### Density, Young's modulus and bulk modulus for a set of crystals that contain germanium

For 9 crystals that contain germanium, the density, Young's modulus and bulk modulus were calculated with PET-OMAD-S using UPET, and the results are collected in the following table.

```
crystal       structure  density (g/cm³)  Young's modulus (GPa)  bulk modulus (GPa)
Ti3PtGe4             Pm              8.3                    108               125.8
Ru2MoSi4Ge2          Cm              7.3                    193               161.0
ZnTl2GeSe4        I-42m              7.1                     37                31.1
Ge5As3           P4/mmm              6.4                     80                78.2
Ge3Sn2Te2Se3        R3m              6.2                     51                39.7
Ba3Ge2         P4_32_12              5.6                     41                30.2
Zr3Si5Ge4C4          Pm              5.3                    129               121.2
Si4Ge3Sn3          Imm2              4.6                     83                62.1
Si3GeC2          C222_1              3.8                    270               148.2
```

Of all the entries, Si3GeC2 reaches the highest Young's modulus and ZnTl2GeSe4 the lowest Young's modulus, at 270 GPa and 37 GPa respectively. A tendency can be seen for the Young's modulus to be higher in crystals whose bulk modulus is higher. Against this trend, Ti3PtGe4 has a higher bulk modulus than Zr3Si5Ge4C4 (125.8 GPa and 121.2 GPa), but a Young's modulus that is lower, 108 GPa as opposed to 129 GPa. A mean Young's modulus of 169 GPa is found for the 4 crystals that contain silicon, compared with 63 GPa for the others.

These calculations leave open whether each crystal can be made. Several may exist only on paper.